The table below lists the maximum shift of a host atom, density of states near the Fermi level and outward shift of the neighbours of 8 point defects in crystals that contain nitrogen, all calculated with r2SCAN in the unnamed code.

| crystal | crystal structure | defect | max. shift of a host atom (Å) | DOS within 0.4 eV of the Fermi level (states/eV per atom) | mean outward shift of neighbours (Å) |
|---|---|---|---|---|---|
| Hf3Ti3C2N4 | Cm | Hf vacancy (next to 3 C and 3 N), cell of 35 atoms | 0.154 | 0.24 | 0.06 |
| Nb2CN | Imm2 | N-on-C antisite, cell of 32 atoms | 0.013 | 0.45 | 0.00 |
| NbMoN2 | Pmm2 | Nb-on-Mo antisite, cell of 32 atoms | 0.017 | 0.36 | 0.00 |
| Hf2AlN | P6_3/mmc | N vacancy, cell of 31 atoms | 0.044 | 0.43 | 0.04 |
| ZrTiN2 | P4/mmm | Ti vacancy, cell of 31 atoms | 0.138 | 0.40 | 0.13 |
| HfTi3CN3 | R3m | N vacancy (site 3 of 3), cell of 31 atoms | 0.082 | 0.36 | 0.08 |
| Sc8N5 | R-3m | Sc vacancy (site 3 of 4), cell of 51 atoms | 0.143 | 0.42 | 0.13 |
| ZrTi2N3 | I4/mmm | Ti-on-Zr antisite, cell of 30 atoms | 0.061 | 0.41 | −0.06 |

On the whole, outward shift of the neighbours and maximum shift of a host atom rise together here. Where the outward shift of the neighbours is larger, the maximum shift of a host atom is usually larger as well. The Ti vacancy in ZrTiN2 and the Hf vacancy in Hf3Ti3C2N4 go against the trend. The outward shift of the neighbours is larger for the Ti vacancy in ZrTiN2 (0.13 Å versus 0.06 Å), but the maximum shift of a host atom of the Ti vacancy in ZrTiN2 (0.138 Å) is smaller than that of the Hf vacancy in Hf3Ti3C2N4 (0.154 Å).